### Lattice parameter c and formation energy of crystals of the CdI2 type

The table below lists the lattice parameter c and formation energy of 6 crystals of the CdI2 type, all calculated with AM05 in SIESTA 5.4.2.

| crystal | c (Å) | formation energy (eV/atom) |
|---|---|---|
| NbMo2 | 6.2181 | 0.319 |
| Ag2F | 5.7147 | -0.676 |
| CoTe2 | 5.4660 | -0.097 |
| NiTe2 | 5.2381 | -0.125 |
| PtTe2 | 5.2232 | -0.281 |
| Li2F | 5.0810 | -1.877 |

Of all the crystals here, NbMo2 has the highest formation energy (0.319 eV/atom), while Li2F has the lowest (-1.877 eV/atom). There is a general tendency in the table for the lattice parameter c to increase as the formation energy increases. Not every pair follows the trend. Compare NiTe2 and Ag2F: the formation energy is -0.125 eV/atom for NiTe2 and -0.676 eV/atom for Ag2F, while the lattice parameter c is 5.2381 Å and 5.7147 Å, so here the lattice parameter c is smaller for the crystal whose formation energy is higher.